For 9 crystals of space group P6/mmm, the formation energy, density and volume per atom were calculated with r2SCAN in VASP. The results follow.

```
crystal   formation energy (eV/atom)  density (g/cm³)  volume per atom (Å³)
ZrNb3B8                      -0.8299              6.7                  9.47
HfBe2                        -0.1994              8.3                 13.03
ThNi2H2                      -0.4006             10.3                 11.30
ZrCo6Ge6                     -0.2132              8.7                 12.92
ThCu2H2                      -0.2842              9.8                 12.28
MgCo6Sn6                      0.0882              8.8                 15.80
NaZn3Al                       0.0371              4.7                 17.48
ThCu2                        -0.1860             10.3                 19.21
Ca2PtGe3                     -0.0267              4.8                 28.36
```

At the two ends of the range in volume per atom stand Ca2PtGe3, with 28.36 Å³, and ZrNb3B8, with 9.47 Å³. Crystals with a higher formation energy tend to have a larger volume per atom as well. Compare MgCo6Sn6 and ThCu2. The formation energy is higher for MgCo6Sn6 (0.0882 eV/atom) than for ThCu2 (-0.1860 eV/atom), while the volume per atom is smaller for MgCo6Sn6 (15.80 Å³) than for ThCu2 (19.21 Å³).